Computed band gap, effective electron mass and minimum optical phonon frequency for a set of crystals that contain copper

For 9 crystals that contain copper, the band gap, effective electron mass and minimum optical phonon frequency were calculated with GFN1-xTB, using tblite. The table collects the results. No calculation enters the mean atomic mass, which is fixed by the formula of each crystal.

| crystal | band gap (eV) | electron mass (mₑ) | min. optical phonon at Γ (cm⁻¹) | mean atomic mass (u) |
|---|---|---|---|---|
| CuAg3I4 (R-3m) | 1.59 | 0.26 | 38 | 111.8 |
| Cu2HgBr4 (I-42m) | 2.49 | 0.39 | 51 | 92.5 |
| CuAg3Br4 (R-3m) | 1.29 | 0.50 | 37 | 88.3 |
| Cu2IBr (Pmc2_1) | 2.41 | 0.23 | 39 | 83.5 |
| CuAg3Br2Cl2 (R-3m) | 1.22 | 0.55 | 39 | 77.2 |
| Cu5AuCl6 (R3) | 0.98 | 0.47 | 32 | 60.6 |
| Cu2BrCl (P3m1) | 1.82 | 0.38 | 22 | 60.6 |
| CuAgCl2 (R3m) | 1.70 | 0.69 | 41 | 60.6 |
| Cu3BrCl2 (Immm) | 1.23 | 0.27 | 67 | 56.9 |

The highest minimum optical phonon frequency belongs to Cu3BrCl2 (67 cm⁻¹), the lowest minimum optical phonon frequency to Cu2BrCl (22 cm⁻¹). Sorting by minimum optical phonon frequency leaves the band gap without a recognisable pattern.